**Mean nearest-neighbour distance and band gap of crystals of space group P4/mmm that contain hydrogen**

The mean nearest-neighbour distance and band gap below are computed values. We got them with PBEsol in Quantum ESPRESSO, for 7 crystals of space group P4/mmm that contain hydrogen.

| crystal | mean nearest-neighbour distance (Å) | band gap (eV) |
|---|---|---|
| K2HBr | 3.13 | 3.154 |
| K2HCl | 3.02 | 3.537 |
| K2HF | 2.69 | 3.917 |
| Li2HI | 2.66 | 2.808 |
| ZrTiH4 | 1.94 | 0.000 |
| LiNiH2 | 1.82 | 0.000 |
| MgNiH2 | 1.79 | 0.000 |

Put the mean nearest-neighbour distance next to the band gap. Mostly, when one goes up, so does the other. But look at K2HBr and K2HF. K2HBr has the larger mean nearest-neighbour distance, 3.13 Å against 2.69 Å. Yet its band gap is smaller: 3.154 eV against 3.917 eV. Average the band gap over the 3 crystals that contain potassium. You get 3.536 eV. Over the rest, 0.702 eV. Follow one element down its group: K2HF 3.917 eV, K2HCl 3.537 eV, K2HBr 3.154 eV. The band gap decreases at every step.